## Maximum atomic spin moments across crystals that contain hafnium

For 12 crystals that contain hafnium, the table gives the maximum atomic spin moments as calculated with r2SCAN in VASP. Relaxation of the structures was done earlier with PBE+U, not with the method used here. The mean atomic mass column is derived from the formula, not computed.

| crystal | max. spin moment of an atom (μB) | mean atomic mass (u) |
|---|---|---|
| Rb2HfMn3F12 (R-3m) | 4.62 | 41.2 |
| Ca5HfMn4O15 (R-3m) | 2.73 | 33.5 |
| HfCrF7 (P2_1) | 2.87 | 40.4 |
| Hf2TlFeF11 (C2/m) | 3.74 | 55.1 |
| HfVCuO4 (Imma) | 1.85 | 51.0 |
| Sr3HfMn2O9 (P-3m1) | 2.81 | 46.3 |
| RbHfMnF7 (Cmcm) | 4.65 | 45.2 |
| HfCoAgF7 (Cmcm) | 2.77 | 47.8 |
| Rb2HfCo3F12 (R-3m) | 2.75 | 41.9 |
| HfMnHgF7 (Cmcm) | 4.60 | 56.7 |
| HfNi2O4 (P2_1) | 1.69 | 51.4 |
| KHf2CoF11 (C2/m) | 2.80 | 44.3 |

The largest maximum atomic spin moment belongs to RbHfMnF7 at 4.65 μB, the smallest maximum atomic spin moment to HfNi2O4 at 1.69 μB. In this table, mean atomic mass and maximum atomic spin moment show no clear relation. The mean atomic mass of Rb2HfMn3F12 and of Rb2HfCo3F12 is almost equal, 41.2 u and 41.9 u, yet the maximum atomic spin moment differs clearly, 4.62 μB against 2.75 μB.